Listed: band gap, density and mean nearest-neighbour distance of 8 crystals of space group I4/mmm that contain oxygen. All values were calculated with PBEsol in SIESTA.

```
crystal     band gap (eV)  density (g/cm³)  mean nearest-neighbour distance (Å)
Sr2TiO4              1.96              5.1                               2.1024
Sr3V2Br2O5           0.00              5.1                               2.3002
Y2SeO2               2.15              5.6                               2.4179
Y2CuO4               0.00              6.0                               2.0966
La2AsO2              0.00              6.1                               2.5739
Ba2ZrO4              2.97              6.1                               2.2467
CaLi2Ta2O7           2.01              6.3                               2.0230
Sr2PbO4              1.11              6.4                               2.2012
```

The mean nearest-neighbour distance does not follow the density in any clear way here. Mean nearest-neighbour distance: maximum for La2AsO2 (2.5739 Å), minimum for CaLi2Ta2O7 (2.0230 Å).